Calculations with PBE+D3(BJ) in Quantum ESPRESSO were carried out for 16 crystals of three elements, and the resulting formation energy, volume per atom and density are collected in the table. The mean atomic mass in the table is not a result of the calculations but follows directly from the formula.

| crystal | structure | formation energy (eV/atom) | volume per atom (Å³) | mean atomic mass (u) | density (g/cm³) |
|---|---|---|---|---|---|
| AlBSb2 | P-3m1 | 0.37 | 21.86 | 70 | 5.3 |
| Hg6BiP | P-6m2 | 0.26 | 23.86 | 180 | 12.6 |
| ZnSnN2 | R3m | 0.07 | 13.71 | 53 | 6.4 |
| HgPbSe2 | R3m | -0.15 | 31.88 | 141 | 7.4 |
| In2AsP | P-4m2 | -0.17 | 26.98 | 84 | 5.2 |
| InSbTe3 | R3m | -0.18 | 30.61 | 124 | 6.7 |
| Ga2TeSe | P-3m1 | -0.40 | 27.12 | 87 | 5.3 |
| In4Se3S | C2/m | -0.50 | 28.64 | 91 | 5.3 |
| In2SeS | P3m1 | -0.52 | 27.77 | 85 | 5.1 |
| Al4Se3S | Pm | -0.72 | 23.76 | 47 | 3.3 |
| ZnCd2I6 | P-3m1 | -0.82 | 34.22 | 117 | 5.7 |
| Al2CuS4 | R3m | -0.84 | 18.38 | 35 | 3.2 |
| SnPbI4 | P2/m | -0.89 | 40.89 | 139 | 5.6 |
| AlCuO2 | P4/mmm | -1.28 | 10.47 | 31 | 4.9 |
| La2SeS2 | P-3m1 | -1.68 | 37.01 | 84 | 3.8 |
| LiLaBr4 | R-3m | -1.74 | 27.38 | 78 | 4.7 |

The largest volume per atom in the table is found for SnPbI4 (40.89 Å³), and the smallest volume per atom for AlCuO2 (10.47 Å³). Volume per atom and mean atomic mass follow each other loosely: the crystals with a larger volume per atom are mostly those with a higher mean atomic mass. A counterexample is given by La2SeS2 and Hg6BiP. Although La2SeS2 has the larger volume per atom (37.01 Å³ against 23.86 Å³), a lower mean atomic mass is obtained for it (84 u against 180 u). The 4 crystals that contain aluminium have a mean volume per atom of 18.62 Å³. For the remaining crystals it is 29.17 Å³.